Each of the 14 crystals of space group Imm2 that contain sulfur in the table was calculated with PBEsol in VASP, and the rows give the resulting density and effective hole mass.

| crystal | density (g/cm³) | hole mass (mₑ) |
|---|---|---|
| ZnCd2Hg2S5 | 5.9 | 0.152 |
| Zn2HgSeS2 | 5.9 | 0.177 |
| ZnCdHgS3 | 5.7 | 0.199 |
| Cd3Te2S | 5.6 | 0.144 |
| Be2HgSeS2 | 5.6 | 0.710 |
| ZnCd4Se2S3 | 5.1 | 0.249 |
| Cd3SeS2 | 5.1 | 0.222 |
| Be4PbSe4S | 5.0 | 0.414 |
| Ba3SrS6 | 4.3 | 1.068 |
| Mg3Zn4Se4S3 | 3.9 | 0.438 |
| LaSc3S6 | 3.6 | 0.542 |
| Mg7Se6S | 3.1 | 0.814 |
| Be8S7O | 2.4 | 0.725 |
| Mg7SeS6 | 2.3 | 0.799 |

The effective hole mass spans from 0.144 mₑ for Cd3Te2S to 1.068 mₑ for Ba3SrS6. As a rule, where the density is higher, the effective hole mass is smaller.

The density of Be2HgSeS2 is higher than that of Be4PbSe4S, 5.6 g/cm³ compared with 5.0 g/cm³, and still its effective hole mass is larger: 0.710 mₑ for Be2HgSeS2, 0.414 mₑ for Be4PbSe4S. Splitting the table into the 5 crystals that contain cadmium and the rest gives mean effective hole mass values of 0.193 mₑ and 0.632 mₑ.